Crystals of space group P4_2/mnm: computed volume per atom, density, formation energy and minimum direct gap

For 10 crystals of space group P4_2/mnm, the volume per atom, density, formation energy and minimum direct gap were calculated with r2SCAN using VASP 6.6.1, and the results are collected in the following table.

```
crystal  volume per atom (Å³)  density (g/cm³)  formation energy (eV/atom)  minimum direct gap (eV)
In3Fe                  20.861              8.0                        0.14                    0.590
Ga3Fe                  15.518              7.1                       -0.11                    0.892
GaSb                   30.502              5.2                       -0.15                    0.421
In3Ru                  22.569              8.2                       -0.24                    0.774
Ga3Ru                  17.562              7.3                       -0.40                    0.914
GaP                    21.334              3.9                       -0.43                    1.650
ZnS                    20.528              3.9                       -0.93                    2.864
ZnO                    12.423              5.4                       -1.63                    1.204
BeO                     7.140              2.9                       -3.00                    8.078
ZrO2                   12.872              5.3                       -3.74                    4.108
```

In most cases, a crystal with a higher formation energy has a smaller minimum direct gap. An exception to the tendency is found in In3Fe and GaSb, where the formation energy is higher for In3Fe (0.14 eV/atom versus -0.15 eV/atom) while the minimum direct gap of In3Fe is larger (0.590 eV versus 0.421 eV). With 8.078 eV, BeO shows the largest minimum direct gap of the set, whereas GaSb, at 0.421 eV, shows the smallest minimum direct gap.